**Crystals of space group P-4m2: net spin moment per atom and degree of spin polarisation near the Fermi level**

Here are calculated values for 10 crystals of space group P-4m2, covering net spin moment per atom and degree of spin polarisation near the Fermi level, obtained with LDA using VASP. Before these calculations, all structures had been relaxed with PBEsol. The mean atomic mass in the table is not a calculated result but follows directly from the formula.

```
crystal      net moment per atom (μB)  mean atomic mass (u)  degree of spin polarisation (%)
Fe3Co2Pt3                         1.5                108.83                               25
Co2CuAg3Sn2                       0.0                 92.81                                4
Fe3Co3Pb2C2                       0.1                 78.28                                8
MnCoCu3Pd3                        0.8                 77.97                               69
La3Mn3Al2C2                       0.6                 65.95                               11
Mn3Fe3Co2                         1.8                 56.28                               38
V3Fe3Co2                          1.0                 54.78                               11
Cr3Fe3Ni2C2                       0.5                 46.49                               17
RbAlCuN2                          0.0                 40.80                                7
KVCuN2                            0.0                 36.32                                3
```

Taking only the 4 crystals that contain copper, the average net spin moment per atom is 0.2 μB, compared with 0.9 μB for those that do not. There is a general tendency for the degree of spin polarisation near the Fermi level to be higher where the net spin moment per atom is larger, with some exceptions. The trend breaks for Fe3Co2Pt3 relative to MnCoCu3Pd3, where a larger net spin moment per atom (1.5 μB rather than 0.8 μB) comes with a degree of spin polarisation near the Fermi level that is lower, namely 25 % rather than 69 %.